### Calculated minimum direct gap and effective hole mass of crystals that contain scandium

Using GPAW 26.7.0 with rSCAN, we computed minimum direct gap and effective hole mass for 10 crystals that contain scandium. The values follow. These calculations use structures relaxed with PBEsol.

| crystal | minimum direct gap (eV) | hole mass (mₑ) |
|---|---|---|
| Sc2GaInO6 (R3) | 4.077 | 1.50 |
| ScAlGa2N4 (P-42m) | 3.491 | 1.62 |
| ScGaN2 (R3m) | 2.829 | 0.83 |
| NaScSe2 (R-3m) | 2.287 | 0.40 |
| YScN2 (P3m1) | 2.193 | 0.46 |
| ScGaP2 (P3m1) | 1.757 | 0.35 |
| Sc2H2C (I-4m2) | 1.731 | 0.56 |
| ScInN2 (R3m) | 1.715 | 0.93 |
| ScGaAs2 (P3m1) | 1.290 | 0.24 |
| ScGaSb2 (P3m1) | 0.817 | 0.18 |

Where the minimum direct gap is larger, the effective hole mass is usually larger too. Compared with ScInN2, NaScSe2 has a larger minimum direct gap (2.287 eV, 1.715 eV) and still a smaller effective hole mass (0.40 mₑ, 0.93 mₑ). With 1.62 mₑ, ScAlGa2N4 tops the table in effective hole mass. At the bottom is ScGaSb2, with 0.18 mₑ. In the series ScGaP2 0.35 mₑ, ScGaAs2 0.24 mₑ, ScGaSb2 0.18 mₑ, the effective hole mass decreases with each step down the group.